Maximum gap near the Fermi level and distance to the site's neighbours of point defects in crystals that contain selenium

This table gives calculated maximum gap near the Fermi level and distance to the site's neighbours of 16 point defects in crystals that contain selenium. The calculations were done with r2SCAN+D3(BJ) in the unnamed code.

```
crystal,crystal structure,defect,max. gap near the Fermi level (eV),mean distance to neighbours (Å)
GaInTeSe,R3m,6.25% Si,0.9,2.592
MoSe2,P6_3/mmc,"Hf-doped, cell of 24 atoms",0.6,2.602
GaCuSe2,I-42d,"O-doped, cell of 40 atoms",0.6,2.255
Al3Ga5Se4S4,P3m1,"P-doped, cell of 48 atoms",0.7,2.309
Bi2Se3,R-3m,"Ca-doped, cell of 35 atoms",0.9,2.952
Sb2Te2Se,R-3m,"Mn-doped, cell of 35 atoms",0.4,2.808
SnSe2,CdI2 type,11.1% Hf,0.8,2.694
InSe,P6_3/mmc,"Be-doped, cell of 32 atoms",0.2,2.473
In2SeS,R3m,"P-doped, cell of 32 atoms",0.6,2.505
W2SeS3,P-3m1,4.17% As,0.5,2.526
SiSe2,Ibam,"Sb-doped, cell of 48 atoms",1.2,2.615
Mg2Cd3Te3Se2,Cm,"Sb-doped, cell of 30 atoms",1.3,2.762
Sb2TeSe2,R3m,"P-doped, cell of 35 atoms",0.5,2.857
Se,P3_221,11.1% Bi,0.5,2.757
PtSnSe2S2,Imm2,6.25% Cl,0.4,2.631
AlGa5In2Se8,P3m1,"Si-doped, cell of 64 atoms",1.0,2.394
```

The largest distance to the site's neighbours belongs to Ca-doped Bi2Se3 with 2.952 Å, the smallest distance to the site's neighbours to O-doped GaCuSe2 with 2.255 Å. The table shows no clear relation between maximum gap near the Fermi level and distance to the site's neighbours.